For each of 13 point defects in crystals that contain sulfur, the table shows the maximum atomic spin moment and gap between filled and empty levels. These figures were computed with HSE06+D3(BJ), using VASP. The crystal structures were relaxed beforehand with r2SCAN+D3(BJ).

\begin{tabular}{lrrrr}
\hline
crystal & crystal structure & defect & max. spin moment of an atom (μB) & gap between filled and empty levels (eV) \\
\hline
MoS2 & P6\_3/mmc & Na-doped, cell of 54 atoms & 0.175 & 0.00 \\
WS2 & P6\_3/mmc & Zn-doped, cell of 24 atoms & 0.345 & 0.00 \\
Zr2TiVS8 & P-3m1 & Se-doped, cell of 36 atoms & 1.512 & 0.00 \\
Ga3Se2S & P3m1 & P-doped, cell of 36 atoms & 0.228 & 0.00 \\
ZrHf4S10 & C2/m & 5\% As & 0.284 & 0.00 \\
TiS2 & CdI2 type & V-doped, cell of 27 atoms & 1.428 & 0.00 \\
TiS3 & P2\_1/m & Bi-doped, cell of 32 atoms & 0.326 & 0.30 \\
SnS2 & CdI2 type & B-doped, cell of 27 atoms & 0.237 & 0.37 \\
GaS & R-3m & Ge-doped, cell of 28 atoms & 0.170 & 0.53 \\
Sb2S3 & Pnma & Bi-doped, cell of 40 atoms & 0.284 & 0.56 \\
As2S3 & P2\_1/c & Sb-doped, cell of 40 atoms & 0.501 & 1.09 \\
BiS2 & C2/m & I-doped, cell of 36 atoms & 0.380 & 1.35 \\
SiS2 & CdI2 type & Fe-doped, cell of 27 atoms & 2.391 & 1.43 \\
\hline
\end{tabular}

No clear trend links the maximum atomic spin moments to the gaps between filled and empty levels in these data.